Net spin moment per atom and surface energy of films that contain tellurium, computed values

The net spin moment per atom and surface energy of the 9 films that contain tellurium in the following table are calculated values, obtained with PBE as implemented in VASP.

```
crystal,crystal structure,film,net moment per atom (μB),surface energy (J/m²)
CrTe(11-20),NiAs type,8.2 Å,1.99,0.45
Cr2NiTe4(001),C2/m,17.9 Å,0.82,0.85
Zn2CrTe3(010),Imm2,13.2 Å,0.67,0.22
CoTe2(001),Pnnm,9.8 Å,0.00,0.52
CrNiTe2(010),Imm2,5.7 Å,0.92,0.77
Mn3CdTe4(10-10),P-3m1,11.0 Å,1.58,0.32
Eu2TeS(110),P4/mmm,6.2 Å,3.50,0.29
MnNiTeSe(11-20),P3m1,5.8 Å,0.63,0.18
Mn2TeS(11-20),R3m,8.3 Å,2.48,0.29
```

No consistent pattern links the net spin moment per atom to the surface energy among the crystals listed.